The distance to the site's neighbours, maximum gap near the Fermi level and change in volume per atom below were calculated for 12 point defects in crystals that contain silicon with PBE, using CP2K.

| crystal | crystal structure | defect | mean distance to neighbours (Å) | max. gap near the Fermi level (eV) | change in volume (%) |
|---|---|---|---|---|---|
| HfSiO4 | F-43m | Ga-doped, cell of 24 atoms | 1.8365 | 4.7 | 4.525 |
| Si3Ge3N8 | Pm | 12.5% O | 1.9240 | 1.1 | 2.204 |
| SiGe | zinc blende | 3.7% Bi | 2.7142 | 0.4 | 2.035 |
| TiPtSi | I-4m2 | 25% Ta, −0.8% biaxial strain in the (001) plane | 2.5622 | 1.0 | 1.014 |
| Si3N4 | I-43d | 6.25% O | 1.8415 | 3.7 | 0.964 |
| SiO2 | P4_2/mnm | Al-doped, cell of 48 atoms | 1.8724 | 4.9 | 0.836 |
| SiSn | P3m1 | 8.33% Al | 2.6678 | 0.2 | 0.787 |
| SiSnC2 | P3m1 | N-doped, cell of 32 atoms | 2.1247 | 0.5 | 0.089 |
| SiGe2Sn | P3m1 | 5.56% P | 2.5477 | 0.2 | -0.051 |
| Si | diamond | 1.85% P | 2.3685 | 0.6 | -0.372 |
| Cd4SiSnO8 | F-43m | 12.5% Al | 2.0103 | 0.2 | -3.069 |
| Si4Ge5Sn | Cm | C-doped, cell of 30 atoms | 2.0853 | 0.2 | -4.377 |

Where the change in volume per atom is larger, the maximum gap near the Fermi level is usually larger too. One exception is Si3Ge3N8 with 12.5% O compared with Al-doped SiO2: a larger change in volume per atom (2.204 % against 0.836 %), but a smaller maximum gap near the Fermi level (1.1 eV against 4.9 eV). Ga-doped HfSiO4 has the largest change in volume per atom in the table, 4.525 %, and C-doped Si4Ge5Sn the smallest change in volume per atom, -4.377 %.